**Elemental crystals and their calculated volume per atom and density**

Listed below are volume per atom and density for 9 elemental crystals. None of the values is measured, since all come from r2SCAN calculations in JDFTx.

```
crystal  structure  volume per atom (Å³)  density (g/cm³)
Be             hcp                  7.98             1.88
Al             bcc                 16.66             2.69
Al             fcc                 16.16             2.77
As            R-3m                 22.68             5.49
Sb            R-3m                 31.22             6.48
Te            R-3m                 30.83             6.87
Pb             bcc                 29.26            11.76
Pd             bcc                 14.88            11.88
Pt             bcc                 15.53            20.86
```

- At 20.86 g/cm³, the density of Pt is the highest in the set. At 1.88 g/cm³, that of Be is the lowest.
- The volume per atom varies without a clear dependence on the density.
- Two quantities fix the density: mean atomic mass and volume per atom. The density is the first divided by the second. For mass in u and volume in Å³, the factor 1.6605 gives g/cm³.